9 crystals that contain aluminium. Columns: minimum direct gaps. Values calculated with PBEsol+D3, run in GPAW 26.7.0. Structures relaxed beforehand with PBEsol. The mean atomic mass needs no calculation and is given from the formula.

```
crystal,structure,mean atomic mass (u),minimum direct gap (eV)
Al3BiAs2,Imm2,73.3,0.6
Al7GaSb4As4,Cm,65.3,0.5
Al3SbAs2,Imm2,58.8,1.0
AlGaIn2S6,R3,51.9,1.2
Al3InCd2O8,Cm,39.2,1.3
Al2GaInO6,R3,33.5,3.1
Zn2Al3InO8,Cm,32.5,2.2
AlP,zinc blende,29.0,3.2
Mg2Al3InO8,Cm,26.6,3.1
```

Crystals with a higher mean atomic mass mostly have a smaller minimum direct gap. Exception: Al3BiAs2 has the higher mean atomic mass (73.3 u vs 65.3 u for Al7GaSb4As4), but its minimum direct gap is larger (0.6 eV vs 0.5 eV). The largest minimum direct gap belongs to AlP (3.2 eV) and the smallest to Al7GaSb4As4 (0.5 eV).